### Mean nearest-neighbour distance and minimum optical phonon frequency computed for a set of crystals of space group C2/m

We calculated the mean nearest-neighbour distance and minimum optical phonon frequency of 10 crystals of space group C2/m with rVV10. The runs were done in the unnamed plane-wave code. The table below collects the results.

| crystal | mean nearest-neighbour distance (Å) | min. optical phonon at Γ (cm⁻¹) |
|---|---|---|
| Nb2Sn3S10 | 2.50 | −89.46 |
| FePS3 | 2.14 | −35.27 |
| BiI | 3.14 | 21.43 |
| C11F7 | 1.34 | 22.61 |
| BiS2 | 2.49 | 23.43 |
| GaTe | 2.60 | 38.68 |
| B2PN | 1.57 | 39.18 |
| Zr2TiTe6 | 2.87 | 48.35 |
| GaS | 2.38 | 64.13 |
| PtSnSe2S2 | 2.53 | 78.36 |

At 78.36 cm⁻¹, PtSnSe2S2 shows the highest minimum optical phonon frequency of the set. Nb2Sn3S10 shows the lowest, with −89.46 cm⁻¹. The table gives no clear link between the mean nearest-neighbour distance and the minimum optical phonon frequency. Negative entries in the phonon table denote imaginary frequencies. An imaginary frequency indicates that the structure is not stable in this form.